# Heat capacity at 300 K, volume per atom, Grüneisen parameter and entropy at 298 K of crystals of the CsCl type

For 13 crystals of the CsCl type, the table reports heat capacity at 300 K, volume per atom, Grüneisen parameter and entropy at 298 K as obtained from calculations with PET-OMAD-S. These calculations were carried out in UPET.

```
crystal,isobaric heat capacity at 300 K (J/(K·mol of atoms)),volume per atom (Å³),Grüneisen parameter at 300 K,entropy at 298 K (J/(K·mol of atoms))
MgSc,23.84,22.6,1.315,32.1
CaTl,25.07,28.0,1.525,48.0
BaHg,25.66,34.3,1.625,59.4
NbMo,23.61,16.3,1.629,30.4
NbV,24.10,15.3,1.691,34.7
SrHg,25.65,30.0,1.747,54.2
CsI,26.52,45.6,1.751,61.6
CaHg,25.28,25.7,1.774,48.3
CrW,23.08,13.5,1.822,28.1
MgTl,25.52,23.5,1.911,47.9
CsBr,27.35,38.1,2.231,57.6
LuAu,25.44,21.2,2.240,54.6
RbCl,27.14,29.4,2.258,47.7
```

At 45.6 Å³, the volume per atom of CsI is the largest in the set. At 13.5 Å³, that of CrW is the smallest. Crystals with a higher heat capacity at 300 K tend to have a larger volume per atom. The trend does not hold for MgTl relative to CaTl. The heat capacity at 300 K is higher for MgTl (25.52 J/(K·mol of atoms)) than for CaTl (25.07 J/(K·mol of atoms)). The volume per atom of MgTl (23.5 Å³) is nonetheless smaller than that of CaTl (28.0 Å³). RbCl likewise breaks the pattern relative to BaHg. It has the higher heat capacity at 300 K of the two, 27.14 J/(K·mol of atoms) compared with 25.66 J/(K·mol of atoms). Its volume per atom is nonetheless smaller, 29.4 Å³ compared with 34.3 Å³. Moving one element down its group gives the series CaHg 25.7 Å³, SrHg 30.0 Å³, BaHg 34.3 Å³. The volume per atom goes up with each step.